Data memo: band gap and volume per atom of crystals that contain yttrium

This table collects band gap and volume per atom for 13 crystals that contain yttrium, all obtained from PBEsol calculations in Quantum ESPRESSO 7.5.

```
crystal             band gap (eV)  volume per atom (Å³)
YH3O3 (P6_3)                 4.02                 8.323
LaYNb2O8 (C2)                3.56                12.816
LaYScAlO6 (I-4)              3.53                11.453
Ba3Y2S6 (I4/mmm)             1.57                29.397
Ba4Y2ScInSe10 (Cm)           1.35                28.465
Y2AlGa2N5 (R-3m)             0.91                11.144
LaYTe3 (P3m1)                0.60                33.651
Y6ScGaN8 (P2/m)              0.24                13.340
YCu (Pnma)                   0.00                20.638
Y2Sc3N5 (C2/m)               0.00                12.419
YScIr4 (F-43m)               0.00                16.964
YB6 (Pm-3m)                  0.00                 9.699
YTl3 (Cu3Au type)            0.00                25.547
```

For these crystals, the band gap is not a useful indicator of the volume per atom.